Formation energy, longitudinal speed of sound, shear modulus and mean nearest-neighbour distance across crystals that contain arsenic

Below, 15 crystals that contain arsenic are compared by their formation energy, longitudinal speed of sound, shear modulus and mean nearest-neighbour distance. Every entry is a calculated result, obtained with PET-OMAD-S in UPET.

```
crystal             formation energy (eV/atom)  longitudinal speed of sound (km/s)  shear modulus (GPa)  mean nearest-neighbour distance (Å)
Al2AsP (Cm)                            -0.4976                                 6.4                 38.7                               2.3908
Al2AsP (P4/mmm)                        -0.2800                                 6.0                 35.1                               2.5713
NbAs (WC type)                         -0.7406                                 5.7                 86.8                               2.6118
Al4SbAs2P (Pmm2)                       -0.3669                                 5.6                 34.5                               2.4423
Al2BSb2As (P3m1)                        0.0631                                 4.9                 34.5                               2.3637
GaIn3AsN3 (Cm)                          0.0506                                 4.8                 38.3                               2.1433
Cd2SiGeAs2P2 (C2)                      -0.1094                                 4.8                 31.8                               2.3708
Ga4In2As3P3 (Cm)                       -0.2812                                 4.8                 35.1                               2.4255
Al5Sb4As (R3m)                         -0.1594                                 4.7                 29.6                               2.6001
AlIn3As3P (Pm)                         -0.2574                                 4.4                 28.1                               2.5071
In5As2P3 (R3m)                         -0.1953                                 4.4                 28.1                               2.5677
Al4BiSb2As (I-42m)                     -0.1173                                 4.3                 26.9                               2.5675
In8As4P3N (R3m)                        -0.1051                                 4.2                 27.1                               2.4544
Ga4In2Sb3AsP2 (P1)                     -0.1876                                 4.2                 28.9                               2.4663
GaIn4As5 (Imm2)                        -0.2119                                 4.0                 26.2                               2.5648
```

The shear modulus ranges from 26.2 GPa for GaIn4As5 to 86.8 GPa for NbAs. The longitudinal speed of sound and the shear modulus tend to increase together. Al4SbAs2P and GaIn3AsN3 run against this tendency. Al4SbAs2P has the higher longitudinal speed of sound (5.6 km/s against 4.8 km/s), yet its shear modulus is lower (34.5 GPa against 38.3 GPa). The tendency is broken once more by Al2BSb2As in comparison with Ga4In2As3P3. Of the two, Al2BSb2As shows the higher longitudinal speed of sound, 4.9 km/s as opposed to 4.8 km/s. Its shear modulus of 34.5 GPa is lower than that of Ga4In2As3P3, which is 35.1 GPa.

These calculations say nothing about whether every crystal listed can be made. Some of the crystals exist only on paper.